The maximum atomic spin moment and distance to the site's neighbours of point defects in crystals that contain iron

The maximum atomic spin moment and distance to the site's neighbours of 15 point defects in crystals that contain iron were computed with PBEsol. The unnamed code was used for all runs, and the table shows the results.

```
crystal       crystal structure                      defect  max. spin moment of an atom (μB)  mean distance to neighbours (Å)
FePdPb4                    I422                      25% Cu                               2.6                             2.93
FeGe2                    I4/mcm  As-doped, cell of 24 atoms                               1.2                             2.87
FeSb2                    I4/mcm  Zn-doped, cell of 24 atoms                               1.7                             2.85
AlGaFe3                    R-3m                    16.7% Cd                               1.9                             2.71
Fe3Ni4Pd3Pt2               P2/m  Au-doped, cell of 24 atoms                               3.1                             2.65
Fe7Co4Ni3                P4/mmm                    7.14% Cu                               2.7                             2.59
Fe2Co3Ni3                  Pmmm                    8.33% Pt                               2.7                             2.53
Fe5Ni4Pt                 P4/mmm                      10% Mn                               2.8                             2.52
MnFe3Ni12                P4/mmm                    4.17% Co                               3.0                             2.49
Ga4FeCo3                 P4/mmm                    6.25% Al                               0.2                             2.47
Fe3Co10Ni                  P3m1                    16.7% Cr                               2.1                             2.44
FeCo2Si                 Heusler  Ni-doped, cell of 32 atoms                               2.8                             2.39
Fe2B                     I4/mcm                      25% Ga                               1.9                             2.29
LiLa2FeO6                   R-3  Ru-doped, cell of 40 atoms                               2.2                             1.93
Al2Fe6C                  P4/mmm  Mn-doped, cell of 36 atoms                               2.2                             1.89
```

The distance to the site's neighbours is largest for FePdPb4 with 25% Cu (2.93 Å) and smallest for Mn-doped Al2Fe6C (1.89 Å). Across these crystals, the maximum atomic spin moment says little about the distance to the site's neighbours.